Notes on films that contain zinc: surface energy and mean nearest-neighbour distance

We look at 14 films that contain zinc in this table. The surface energy and mean nearest-neighbour distance were calculated with Stillinger-Weber, using LAMMPS.

```
crystal,crystal structure,film,surface energy (J/m²),mean nearest-neighbour distance (Å)
ZnCd2Hg3Te3S3(010),Cm,19.5 Å,0.577,2.53
ZnHgTeSe(11-20),P3m1,10.8 Å,0.627,2.55
Zn3CdHg2Se6(010),Cm,19.0 Å,0.687,2.50
ZnTe(110),zinc blende,17.1 Å,0.720,2.64
Zn2CdHg3Se3S3(10-10),P31m,6.2 Å,0.779,2.45
ZnSe(10-10),wurtzite,10.5 Å,0.823,2.45
ZnCdHg2S4(010),Cm,10.3 Å,0.824,2.44
Zn2SeS(010),Pmc2_1,6.7 Å,0.857,2.39
ZnHgS2(11-20),P3m1,8.0 Å,0.869,2.39
Zn4CdSe5(100),I-4m2,8.1 Å,0.902,2.47
Zn4TeSeS2(010),Cm,10.1 Å,0.932,2.41
Zn6Se5S(010),Cm,12.1 Å,0.962,2.41
Zn3Se2S(11-20),P3m1,8.0 Å,1.005,2.40
Zn4CdSeS4(11-20),R3m,7.8 Å,1.052,2.37
```

The largest mean nearest-neighbour distance belongs to ZnTe(110) (2.64 Å). The smallest mean nearest-neighbour distance belongs to Zn4CdSeS4(11-20) (2.37 Å). Compare the mean nearest-neighbour distance with the surface energy. On the whole, a larger mean nearest-neighbour distance comes with a lower surface energy. Zn4CdSe5(100) and ZnCdHg2S4(010) break the pattern. Zn4CdSe5(100) has the larger mean nearest-neighbour distance, at 2.47 Å against 2.44 Å. Its surface energy, 0.902 J/m², is higher than the 0.824 J/m² of ZnCdHg2S4(010).